# Crystals of space group P-6: volume per atom, density and formation energy

We calculated the volume per atom, density and formation energy of 15 crystals of space group P-6. The method was PBE, and the program was Quantum ESPRESSO. Unlike the other columns, the mean atomic mass is not computed. It is fixed by the composition.

```
crystal       volume per atom (Å³)  density (g/cm³)  mean atomic mass (u)  formation energy (eV/atom)
ScIr6AsP3                   15.245            13.53                   124                     −0.5231
Ta2NbC3                     12.214            11.12                    82                     −0.1308
Ta3NbV2N6                   10.844            10.49                    68                     −1.0891
CdW6SiSe6                   19.963            10.20                   123                     −0.0160
ZrPd12Si3Ge2                15.294             9.64                    89                     −0.6219
ZrPd4Si                     15.929             9.47                    91                     −0.6218
HfTiO2                      11.624             9.23                    65                     −2.5440
Ta2NbP3                     18.044             8.40                    91                     −0.4104
La3Mg3GaTl2                 27.811             6.42                   108                     −0.4158
Hf3Si3N8                    13.783             6.30                    52                     −1.1386
La3Mg3Ga2Tl                 26.859             5.73                    93                     −0.4423
TiSnO2                      14.656             5.62                    50                     −1.7231
Sr6AlGaN6                   19.493             4.30                    50                     −0.7216
V3Ga3N8                     13.245             4.25                    34                     −0.4670
Sc3V3N8                     14.656             3.24                    29                     −1.0539
```

The density of ScIr6AsP3 is the highest in this set, at 13.53 g/cm³. At the other end, Sc3V3N8 has a density of 3.24 g/cm³. Sorting by density roughly sorts the crystals by mean atomic mass as well. Where the density is higher, the mean atomic mass is usually higher.

Ta3NbV2N6 and La3Mg3GaTl2 run against this trend. Ta3NbV2N6 has the higher density (10.49 g/cm³ against 6.42 g/cm³). Yet its mean atomic mass is lower, at 68 u against 108 u. The volume per atom is 27.811 Å³ in La3Mg3GaTl2 and 10.844 Å³ in Ta3NbV2N6. This explains why La3Mg3GaTl2 is the less dense of the two despite its heavier atoms. Density is the ratio of mean atomic mass to volume per atom, and the volume term dominates here. In density, La3Mg3Ga2Tl and TiSnO2 are almost the same, with 5.73 g/cm³ and 5.62 g/cm³. In mean atomic mass, they differ markedly, with 93 u and 50 u. Of the crystals listed, 4 contain gallium. These have a mean density of 5.17 g/cm³, compared with 8.84 g/cm³ for the remainder.